For 15 point defects in crystals that contain gallium, the table gives the gap between filled and empty levels, maximum shift of a host atom and outward shift of the neighbours as r2SCAN calculations in the unnamed plane-wave code yield them.

| crystal | crystal structure | defect | gap between filled and empty levels (eV) | max. shift of a host atom (Å) | mean outward shift of neighbours (Å) |
|---|---|---|---|---|---|
| AlGaSbP | Cm | P-on-Sb antisite, −1.5% biaxial strain in the (10-10) plane, cell of 36 atoms | 0.690 | 0.216 | −0.197 |
| Al5GaP6 | Cm | P vacancy (site 3 of 6), cell of 47 atoms | 0.000 | 0.299 | −0.195 |
| Ga2In3As5 | R3m | Ga vacancy (site 2 of 2), cell of 39 atoms | 0.000 | 0.530 | −0.175 |
| Ga3In4AsP6 | Cm | In vacancy (site 2 of 4), cell of 27 atoms | 0.000 | 0.194 | −0.155 |
| Ga2In4As3P3 | Cm | Ga-on-In antisite (site 3 of 4), cell of 36 atoms | 0.644 | 0.147 | −0.144 |
| ScZn3GaO6 | R3m | O vacancy (site 3 of 6), cell of 32 atoms | 1.213 | 0.272 | −0.133 |
| AlGaIn2N4 | P2_1 | N vacancy (next to 1 Ga and 3 In), cell of 31 atoms | 0.000 | 0.197 | −0.099 |
| GaInCu2O4 | Pmma | O vacancy (next to 1 Cu, 2 Ga and 1 In), cell of 31 atoms | 1.208 | 0.800 | −0.078 |
| Ga5As4P | Imm2 | Ga-on-As antisite (site 1 of 2), cell of 30 atoms | 0.000 | 0.063 | −0.019 |
| Sr2GaSbO6 | I4/m | O vacancy (4-fold site), cell of 39 atoms | 1.931 | 0.217 | 0.003 |
| GaIn3P4 | Amm2 | P-on-Ga antisite, cell of 32 atoms | 0.339 | 0.179 | 0.032 |
| GaInAsP | Pmm2 | As-on-P antisite, cell of 32 atoms | 0.714 | 0.067 | 0.063 |
| Ga4In3As2P5 | Cm | As-on-Ga antisite (site 2 of 4), cell of 28 atoms | 0.372 | 0.181 | 0.125 |
| GaCuHg2Te4 | I-4 | Te-on-Hg antisite (site 1 of 2), cell of 32 atoms | 0.167 | 0.661 | 0.153 |
| AlGa2N3 | P6_3mc | Ga vacancy (site 2 of 2), cell of 47 atoms | 0.571 | 0.215 | 0.174 |

The outward shift of the neighbours and the gap between filled and empty levels show no clear relation in this table. At the top of the range in outward shift of the neighbours stands the Ga vacancy in AlGa2N3 with 0.174 Å. At the bottom stands the P-on-Sb antisite in AlGaSbP with −0.197 Å.